## Computed mean nearest-neighbour distance, density and formation energy for crystals that contain titanium

We calculated the mean nearest-neighbour distance, density and formation energy of 7 crystals that contain titanium with r2SCAN, running the calculations in the unnamed plane-wave code. The table gathers the results. Note the difference in origin: the mean atomic mass follows from the formula, not from the calculations.

| crystal | mean nearest-neighbour distance (Å) | density (g/cm³) | mean atomic mass (u) | formation energy (eV/atom) |
|---|---|---|---|---|
| TiTa2Al (P4/mmm) | 2.811 | 10.703 | 109.2 | -0.068 |
| Ti3AlCu2 (P4/mmm) | 2.699 | 5.598 | 49.6 | -0.190 |
| ZrTiSi2Ge2 (C2) | 2.638 | 5.821 | 56.8 | -0.449 |
| Ti2AlN (P6_3/mmc) | 2.263 | 4.344 | 34.2 | -1.298 |
| HfTiN2 (P4/nmm) | 2.109 | 9.869 | 63.6 | -1.895 |
| TiSi3O8 (P3m1) | 1.622 | 1.939 | 21.7 | -3.021 |
| LaTiO3 (I4/mcm) | 2.102 | 6.397 | 47.0 | -3.504 |

Of all the crystals listed, TiTa2Al has the highest formation energy and LaTiO3 the lowest formation energy, with -0.068 eV/atom and -3.504 eV/atom. Sort the rows by formation energy and the mean nearest-neighbour distance mostly climbs along with it, so a higher formation energy usually means a larger mean nearest-neighbour distance. The trend breaks for TiSi3O8 and LaTiO3: TiSi3O8 has a higher formation energy (-3.021 eV/atom, against -3.504 eV/atom for LaTiO3), but the mean nearest-neighbour distance of TiSi3O8 is smaller, at 1.622 Å against 2.102 Å. The 3 crystals that contain aluminium have a mean formation energy of -0.519 eV/atom. For the others the mean is -2.217 eV/atom.